### Volume per atom, formation energy and density of crystals of space group Cmc2_1

Here are 13 crystals of space group Cmc2_1. We calculated their volume per atom, formation energy and density with r2SCAN, using the unnamed code. The mean atomic mass is here for reference. It's fixed by the formula, not computed. A caveat. Not all of these crystals may be makeable. This kind of calculation does not say. Some are known only on paper.

```
crystal     mean atomic mass (u)  volume per atom (Å³)  formation energy (eV/atom)  density (g/cm³)
TaAlO4                        45                  11.9                     -2.9504             6.34
LaSbO4                        54                  13.6                     -2.5685             6.59
MgZn2O3                       34                  11.8                     -2.0457             4.76
LaTaSe4                      106                  26.6                     -1.3124             6.60
Al2InN3                       35                  11.9                     -1.0635             4.92
Zn2CdSeS2                     64                  22.3                     -0.8955             4.79
Ge2N2O                        38                  13.8                     -0.6555             4.55
CdHg2Se2S                    117                  28.1                     -0.4223             6.93
Ag2SnTe2Se                   111                  31.6                     -0.1914             5.85
Ag2SnTe3                     120                  33.7                     -0.1546             5.90
Ag2SiTe3                     104                  30.5                     -0.1008             5.69
Ag2GeTe3                     112                  31.4                     -0.0867             5.92
Si3SnC2                       38                  14.0                      0.3509             4.47
```

- The volume per atom runs from 11.8 Å³ for MgZn2O3 up to 33.7 Å³ for Ag2SnTe3.
- Put the volume per atom next to the mean atomic mass. Mostly, when one goes up, so does the other.
- But look at Ag2SnTe2Se and CdHg2Se2S. Ag2SnTe2Se has the larger volume per atom, 31.6 Å³ against 28.1 Å³. Yet its mean atomic mass is lower: 111 u against 117 u.
- There are 4 crystals here that contain silver. On average their volume per atom is 31.8 Å³, against 17.1 Å³ for the remaining ones.
- In the series Ag2SiTe3 30.5 Å³, Ag2GeTe3 31.4 Å³, Ag2SnTe3 33.7 Å³, only one element changes, going down the group. And the volume per atom climbs every step of the way.